The table below lists the volume per atom, maximum zone-centre phonon frequency without LO shift, density of states near the Fermi level and minimum optical phonon frequency of 10 crystals of two elements, all calculated with PBEsol in Quantum ESPRESSO 7.5.

| crystal | structure | volume per atom (Å³) | max. phonon at Γ, no LO shift (cm⁻¹) | DOS within 0.2 eV of the Fermi level (states/eV per atom) | min. optical phonon at Γ (cm⁻¹) |
|---|---|---|---|---|---|
| SrLa | WC type | 41.388 | 105.73 | 1.7 | 54.5 |
| La2Hg | I4/mmm | 30.096 | 101.16 | 1.3 | 68.7 |
| Zr3Hf | Cu3Au type | 22.064 | 179.73 | 1.4 | 101.3 |
| CuSe | P4_2/mmc | 20.366 | 255.33 | 0.3 | 107.8 |
| PdGe2 | fluorite | 17.826 | 174.73 | 0.4 | 154.6 |
| ZnAu | Fd-3m | 15.581 | 146.35 | 0.2 | 101.4 |
| V3Mo | Fm-3m | 13.465 | 290.02 | 1.4 | 234.2 |
| Ti2N | rutile | 12.036 | 658.15 | 0.5 | 78.8 |
| AlNi | P4/mmm | 11.722 | 304.27 | 0.4 | 303.2 |
| RuO2 | rutile | 10.294 | 718.96 | 0.6 | 178.7 |

Of all entries, RuO2 has the smallest volume per atom at 10.294 Å³, whereas SrLa reaches 41.388 Å³, the largest volume per atom listed. There is a general tendency for the volume per atom to be smaller where the maximum zone-centre phonon frequency without LO shift is higher. This does not hold for Zr3Hf compared with ZnAu. With a higher maximum zone-centre phonon frequency without LO shift, 179.73 cm⁻¹ versus 146.35 cm⁻¹, Zr3Hf nonetheless has a larger volume per atom, 22.064 Å³ versus 15.581 Å³.